### Density of states near the Fermi level, density and formation energy in crystals of two elements

For 7 crystals of two elements, we calculated the density of states near the Fermi level, density and formation energy with r2SCAN, using the unnamed code. The results are collected in the table that follows.

```
crystal   structure  DOS within 0.2 eV of the Fermi level (states/eV per atom)  density (g/cm³)  formation energy (eV/atom)
TiMo           R-3m                                                      1.143              7.4                       0.199
NbCu        WC type                                                      0.762              8.6                       0.262
ThSi           Pnma                                                      0.586              8.9                      -0.725
NaPb3    Cu3Au type                                                      0.487              9.1                      -0.180
AuSn         P4/mmm                                                      0.432             12.0                       0.086
AgAu3         P-3m1                                                      0.267             16.6                      -0.034
In3Pt2        P-3m1                                                      0.206             12.1                      -0.600
```

As a rule of thumb, the density of states near the Fermi level runs against the density here. A crystal whose density is higher mostly has a density of states near the Fermi level that is lower. One exception is AgAu3. Its density of 16.6 g/cm³ is higher than the 12.1 g/cm³ of In3Pt2, but its density of states near the Fermi level, at 0.267 states/eV per atom, is higher than that of In3Pt2, at 0.206 states/eV per atom. The highest density belongs to AgAu3 (16.6 g/cm³), while TiMo has the lowest (7.4 g/cm³).